The following table summarises the formation energy and band gap of 11 crystals of space group P-3m1 that contain oxygen, each calculated with PBE as implemented in CP2K.

```json
[
  {"crystal": "Al2GaIn3O9", "formation energy (eV/atom)": -1.534, "band gap (eV)": 0.000},
  {"crystal": "Sr2MnSnO6", "formation energy (eV/atom)": -2.060, "band gap (eV)": 1.700},
  {"crystal": "MgNb2Pb3O9", "formation energy (eV/atom)": -2.065, "band gap (eV)": 2.577},
  {"crystal": "W2MoO9", "formation energy (eV/atom)": -2.112, "band gap (eV)": 0.356},
  {"crystal": "LaAl2BiO6", "formation energy (eV/atom)": -2.391, "band gap (eV)": 2.167},
  {"crystal": "Ba3V2CdO9", "formation energy (eV/atom)": -2.449, "band gap (eV)": 1.367},
  {"crystal": "ZrHf2Pb3O9", "formation energy (eV/atom)": -2.518, "band gap (eV)": 2.273},
  {"crystal": "Li3Ta2NbO9", "formation energy (eV/atom)": -2.583, "band gap (eV)": 1.919},
  {"crystal": "Ba3Nb2CdO9", "formation energy (eV/atom)": -2.674, "band gap (eV)": 2.994},
  {"crystal": "Ba3Ta2CdO9", "formation energy (eV/atom)": -2.833, "band gap (eV)": 3.491},
  {"crystal": "LaScAl2O6", "formation energy (eV/atom)": -3.047, "band gap (eV)": 3.499}
]
```

The band gap ranges from 0.000 eV for Al2GaIn3O9 to 3.499 eV for LaScAl2O6. In most cases, a larger band gap goes together with a lower formation energy. MgNb2Pb3O9 is an exception to this trend: its band gap is larger than that of Ba3V2CdO9 (2.577 eV against 1.367 eV), yet its formation energy is higher (−2.065 eV/atom against −2.449 eV/atom). Here, too, the tendency does not hold for Sr2MnSnO6 compared with W2MoO9. With 1.700 eV, Sr2MnSnO6 has the larger band gap of the two (against 0.356 eV for W2MoO9), but its formation energy, −2.060 eV/atom, is higher than that of W2MoO9, −2.112 eV/atom. The band gap increases at each step of the series Ba3V2CdO9 1.367 eV, Ba3Nb2CdO9 2.994 eV, Ba3Ta2CdO9 3.491 eV, in which one element moves down its group while the rest stays the same.